## Computed maximum zone-centre phonon frequency without LO shift, mean nearest-neighbour distance and formation energy for crystals of three elements

All maximum zone-centre phonon frequency without LO shift, mean nearest-neighbour distance and formation energy values for the 8 crystals of three elements below were calculated in UPET at the PET-OMat-S level.

| crystal | structure | max. phonon at Γ, no LO shift (cm⁻¹) | mean nearest-neighbour distance (Å) | formation energy (eV/atom) |
|---|---|---|---|---|
| Sc5FeN6 | P-3m1 | 641 | 2.1957 | -1.60 |
| CrMoTe6 | Fm-3m | 165 | 2.6652 | 0.44 |
| Pd4Si3Ge | R3 | 256 | 2.5806 | -0.37 |
| LuMn2Sb2 | P-3m1 | 193 | 2.7776 | -0.18 |
| TaCu3S4 | P-43m | 412 | 2.3378 | -0.63 |
| AlFeCo2 | P4/mmm | 363 | 2.4665 | -0.33 |
| SiGe4Pb3 | P3m1 | 277 | 2.6124 | 0.27 |
| Co5Ni4Ag | P3m1 | 288 | 2.4644 | 0.11 |

There is a general tendency for the maximum zone-centre phonon frequency without LO shift to be lower in crystals whose formation energy is higher. The tendency does not hold for every pair. SiGe4Pb3 has the higher formation energy (0.27 eV/atom against -0.18 eV/atom for LuMn2Sb2), yet its maximum zone-centre phonon frequency without LO shift of 277 cm⁻¹ is higher than that of LuMn2Sb2, at 193 cm⁻¹. Of all the crystals in the table, CrMoTe6 shows the highest formation energy (0.44 eV/atom) and Sc5FeN6 the lowest (-1.60 eV/atom).